# Computed density, Young's modulus and elastic constant C44 for crystals of space group R-3m

Calculated values, PET-OMat-S in UPET 0.3.1: density, Young's modulus and elastic constant C44 for 15 crystals of space group R-3m, one row per crystal.

| crystal | density (g/cm³) | Young's modulus (GPa) | C44 (GPa) |
|---|---|---|---|
| Ni3Ru | 9.8 | 264 | 95.1 |
| RuMoN2 | 9.5 | 269 | 138.3 |
| Bi | 9.5 | 29 | 6.7 |
| ErNbC2 | 9.0 | 351 | 161.4 |
| Ge5SnN8 | 6.5 | 345 | 131.9 |
| LaTlSe2 | 6.4 | 47 | 20.4 |
| Al4CdPt | 6.0 | 71 | 28.7 |
| CdSnSeS | 5.8 | 61 | 23.7 |
| RbBiSe2 | 5.7 | 46 | 19.8 |
| CoNi2RuSi8 | 5.1 | 104 | 42.3 |
| Rb3Ag3As2 | 4.8 | 17 | 8.3 |
| SiGe4 | 4.6 | 111 | 41.5 |
| Li3Fe3PdO8 | 4.6 | 130 | 25.4 |
| Al3Co | 4.0 | 132 | 50.6 |
| Mg3ZnC4N8 | 2.8 | 79 | 8.0 |

The Young's modulus of ErNbC2, 351 GPa, is the highest Young's modulus here, while that of Rb3Ag3As2, 17 GPa, is the lowest Young's modulus. As a rough rule, a higher Young's modulus comes with a higher elastic constant C44 in these crystals.

I note Mg3ZnC4N8 as an exception. Against LaTlSe2, it has the higher Young's modulus (79 GPa against 47 GPa), while its elastic constant C44 is lower (8.0 GPa against 20.4 GPa). Li3Fe3PdO8 and CoNi2RuSi8 likewise do not fit. I get a higher Young's modulus for Li3Fe3PdO8 (130 GPa) than for CoNi2RuSi8 (104 GPa), and still the elastic constant C44 of Li3Fe3PdO8 (25.4 GPa) is lower than that of CoNi2RuSi8 (42.3 GPa).